# Calculated ionisation energy, minimum direct gap and electron affinity of films that contain silicon

Listed below are ionisation energy, minimum direct gap and electron affinity of 8 films that contain silicon. Every value was calculated with AM05 using SIESTA 5.4.2. The crystal structures were relaxed beforehand with another method, PBEsol.

| crystal | crystal structure | film | ionisation energy (eV) | minimum direct gap (eV) | electron affinity (eV) |
|---|---|---|---|---|---|
| MgSiN2(100) | Pna2_1 | 7.9 Å | 4.580 | 2.4 | 2.30 |
| Lu2Si2O7(110) | C2/m | 5.3 Å | 6.244 | 3.7 | 2.57 |
| SiC(110) | zinc blende | 6.2 Å, H-capped | 5.050 | 2.4 | 2.67 |
| SiGe(110) | zinc blende | 9.8 Å, H-capped | 4.375 | 1.1 | 3.25 |
| Si2Sn(101) | I4_1/amd | 12.0 Å, H-capped | 4.185 | 0.6 | 3.62 |
| CdSiCS(11-20) | P3m1 | 6.7 Å | 4.593 | 1.3 | 3.63 |
| Si3N4(0001) | P6_3/m | 5.8 Å | 6.045 | 2.3 | 3.76 |
| TiPdSi2(010) | Pmc2_1 | 4.8 Å | 4.553 | 0.2 | 4.37 |

On the whole, the crystals with a higher ionisation energy are also those with a larger minimum direct gap, with some exceptions. Compare Si3N4(0001) with MgSiN2(100): Si3N4(0001) has the higher ionisation energy, 6.045 eV against 4.580 eV, and still its minimum direct gap (2.3 eV) is smaller than that of MgSiN2(100) (2.4 eV). The ionisation energy hardly separates MgSiN2(100) (4.580 eV) from TiPdSi2(010) (4.553 eV). Their minimum direct gap, however, does: 2.4 eV for MgSiN2(100) and 0.2 eV for TiPdSi2(010). Of the crystals in the table, Lu2Si2O7(110) has the largest minimum direct gap, 3.7 eV, and TiPdSi2(010) the smallest minimum direct gap, 0.2 eV.